Calculated maximum gap near the Fermi level and maximum atomic spin moment of point defects in crystals that contain magnesium

Listed here are 7 point defects in crystals that contain magnesium together with their maximum gap near the Fermi level and maximum atomic spin moment, as calculated in SIESTA at the WC level. These calculations start from structures that had already been relaxed with r2SCAN.

\begin{tabular}{lrrrr}
\hline
crystal & crystal structure & defect & max. gap near the Fermi level (eV) & max. spin moment of an atom (μB) \\
\hline
La2MgGeO6 & R-3 & Bi-doped, cell of 70 atoms & 2.0 & 0.204 \\
Mg2SiO4 & P-3m1 & Bi-doped, cell of 42 atoms & 2.9 & 0.264 \\
MgInAg2F7 & Imma & Hg-doped, cell of 44 atoms & 1.3 & 0.310 \\
Mg2ZnHgO4 & Amm2 & Mg vacancy, cell of 31 atoms & 0.8 & 0.341 \\
MgSe & wurtzite & Sb-doped, cell of 48 atoms & 1.5 & 0.563 \\
MgTiO3 & R-3 & 16.7\% P & 0.8 & 0.606 \\
Mg5Te3Se2 & R-3m & Mn-doped, cell of 30 atoms & 0.5 & 4.554 \\
\hline
\end{tabular}

Crystals with a larger maximum atomic spin moment generally have a smaller maximum gap near the Fermi level, though not without exception. The tendency does not hold for Bi-doped Mg2SiO4 and Bi-doped La2MgGeO6. Although Bi-doped Mg2SiO4 has a larger maximum atomic spin moment (0.264 μB, against 0.204 μB for Bi-doped La2MgGeO6), its maximum gap near the Fermi level of 2.9 eV is larger than the 2.0 eV of Bi-doped La2MgGeO6. Bi-doped Mg2SiO4 has the largest maximum gap near the Fermi level in the table, at 2.9 eV, while Mn-doped Mg5Te3Se2 has the smallest, at 0.5 eV.